## Calculated change in volume per atom and distance to the site's neighbours of point defects in crystals that contain mercury

Below, 14 point defects in crystals that contain mercury are listed together with their change in volume per atom and distance to the site's neighbours. All values were obtained from calculations with r2SCAN+D3(BJ)-ATM in the unnamed plane-wave code.

```
crystal	crystal structure	defect	change in volume (%)	mean distance to neighbours (Å)
HgTe	zinc blende	Ca-doped, cell of 32 atoms	1.49	3.02
ZnCdHgS3	Cm	As-doped, cell of 36 atoms	0.51	2.55
Ag2HgSiTe2Se2	C2	Cu-doped, cell of 32 atoms	-1.81	2.55
HgO	Pnma	Bi-doped, cell of 32 atoms	-0.24	2.27
Mg2Zn2Hg3Te7	Cm	Al-doped, cell of 28 atoms	1.46	2.67
HgSe	R3m	P-doped, −1.2% biaxial strain in the (111) plane, cell of 32 atoms	-0.79	2.44
Mg2ZnCd2HgTe6	C2	Bi-doped, cell of 36 atoms	2.10	3.04
Ga2HgSe4	I-4	25% Bi	8.01	2.77
CuAgHgSiSe4	I-4	Ga-doped, cell of 32 atoms	-0.52	2.61
HgS	zinc blende	Si-doped, cell of 54 atoms	0.09	2.17
SrHg	CsCl type	In-doped, cell of 32 atoms	0.55	3.45
Ag2HgSiS4	I-42m	Sb-doped, cell of 32 atoms	1.67	2.69
Zn2CdHgTe2Se2	Pm	25% Sb	1.97	2.93
Cd2Hg3Te3Se2	Cm	Sb-doped, cell of 30 atoms	0.85	2.73
```

Crystals with a larger change in volume per atom tend to have a larger distance to the site's neighbours as well. The tendency is not followed by Ga2HgSe4 with 25% Bi and In-doped SrHg. Although the change in volume per atom of Ga2HgSe4 with 25% Bi is larger (8.01 % against 0.55 %), its distance to the site's neighbours is smaller than that of In-doped SrHg (2.77 Å against 3.45 Å). Crystals that contain sulfur, 3 in number, average 2.47 Å in distance to the site's neighbours, while the remaining crystals average 2.77 Å.